This table contains calculated values of ionisation energy, minimum direct gap and electron affinity for 7 films with (11-20) faces. The calculations used PBEsol and were carried out in VASP. Structures used in these calculations had been relaxed with PBE.

| crystal | crystal structure | film | ionisation energy (eV) | minimum direct gap (eV) | electron affinity (eV) |
|---|---|---|---|---|---|
| CdS(11-20) | wurtzite | 12.6 Å | 6.1 | 1.544 | 4.536 |
| Al2In3P5(11-20) | R3m | 6.1 Å | 5.5 | 0.726 | 4.774 |
| SnC(11-20) | wurtzite | 3.6 Å, H-capped | 5.4 | 3.947 | 1.851 |
| SiC(11-20) | P-6m2 | 10.8 Å | 5.1 | 1.164 | 4.449 |
| SiGe(11-20) | P-3m1 | 5.9 Å, H-capped | 5.1 | 2.153 | 3.188 |
| YScO3(11-20) | P3m1 | 5.3 Å | 4.4 | 3.005 | 1.534 |
| Li3As(11-20) | P6/mmm | 4.5 Å | 3.4 | 1.300 | 2.346 |

The largest minimum direct gap in the table belongs to SnC(11-20) (3.947 eV), the smallest to Al2In3P5(11-20) (0.726 eV). On the whole, electron affinity decreases as minimum direct gap increases. Entries with a larger minimum direct gap mostly show a smaller electron affinity. Compare CdS(11-20) (minimum direct gap 1.544 eV, electron affinity 4.536 eV) with SiC(11-20) (minimum direct gap 1.164 eV, electron affinity 4.449 eV). Here the crystal with the larger minimum direct gap has the larger electron affinity.